For 6 point defects in crystals that contain oxygen, we calculated the maximum atomic spin moment and maximum gap near the Fermi level with PBEsol, using SIESTA. The results are collected in the following table. The atomic positions and cell shapes were relaxed with PBE first.

| crystal | crystal structure | defect | max. spin moment of an atom (μB) | max. gap near the Fermi level (eV) |
|---|---|---|---|---|
| ZnBeO2 | I-42d | Ag-doped, cell of 40 atoms | 0.326 | 1.829 |
| BaLaGaO4 | P2_12_12_1 | Ge-doped, cell of 28 atoms | 0.343 | 2.083 |
| LiCdPO4 | C2 | Ag-doped, +1.6% biaxial strain in the (110) plane, cell of 35 atoms | 0.359 | 2.431 |
| CaMoO4 | I4_1/a | 12.5% N | 0.622 | 2.010 |
| La2LuY3O9 | Cm | Y vacancy (site 2 of 3), cell of 29 atoms | 0.627 | 3.438 |
| ZrO2 | P4_2/nmc | Nb-doped, cell of 24 atoms | 0.718 | 3.306 |

On the whole, a larger maximum atomic spin moment tends to come with a larger maximum gap near the Fermi level. This does not hold for CaMoO4 with 12.5% N and Ge-doped BaLaGaO4. The maximum atomic spin moment of CaMoO4 with 12.5% N is larger (0.622 μB against 0.343 μB), but its maximum gap near the Fermi level of 2.010 eV is smaller than the 2.083 eV of Ge-doped BaLaGaO4. CaMoO4 with 12.5% N and the Y vacancy in La2LuY3O9 have nearly the same maximum atomic spin moment (0.622 μB and 0.627 μB), but clearly different values of the maximum gap near the Fermi level: 2.010 eV and 3.438 eV. The largest maximum gap near the Fermi level in the table belongs to the Y vacancy in La2LuY3O9, with 3.438 eV, and the smallest to Ag-doped ZnBeO2, with 1.829 eV.